### Results for cadmium vacancies: maximum shift of a host atom, defect formation energy and outward shift of the neighbours

Each of the 7 cadmium vacancies below is given with its maximum shift of a host atom, defect formation energy and outward shift of the neighbours. These were calculated with LDA in VASP.

```
crystal     crystal structure                                                                                       defect  max. shift of a host atom (Å)  defect formation energy (eV)  mean outward shift of neighbours (Å)
Cd3TeS2                  P3m1  Cd vacancy (next to 1 S and 3 Te), −3% biaxial strain in the (0001) plane, cell of 23 atoms                           0.41                          1.06                                  -0.4
Zn2Cd2SeS3               Pmm2                                          Cd vacancy (next to 2 S and 2 Se), cell of 31 atoms                           0.39                          3.16                                  -0.3
Cd2TeS                   P3m1                                          Cd vacancy (next to 3 S and 1 Te), cell of 35 atoms                           0.37                          2.33                                  -0.1
CdTe              zinc blende                                                                 Cd vacancy, cell of 31 atoms                           0.32                          2.41                                  -0.3
MgCdTe2                  P3m1                                                                 Cd vacancy, cell of 35 atoms                           0.32                          2.77                                  -0.3
Cd2SnO4                spinel                                                                 Cd vacancy, cell of 27 atoms                           0.19                          5.37                                   0.1
CdCu2O4              I4_1/amd                                                                 Cd vacancy, cell of 27 atoms                           0.10                          4.70                                   0.1
```

- The maximum shift of a host atom and the outward shift of the neighbours tend to run opposite. A larger maximum shift of a host atom usually comes with a smaller outward shift of the neighbours.
- Compare the Cd vacancy in Cd2TeS and the Cd vacancy in CdTe. The maximum shift of a host atom is larger for the Cd vacancy in Cd2TeS (0.37 Å) than for the Cd vacancy in CdTe (0.32 Å). The outward shift of the neighbours is larger for the Cd vacancy in Cd2TeS (-0.1 Å) than for the Cd vacancy in CdTe (-0.3 Å).
- Of these crystals, 3 contain sulfur. Their mean maximum shift of a host atom is 0.39 Å, against 0.23 Å for the others.

The energies are for neutral defects. The reference for exchanged atoms is the pure elements.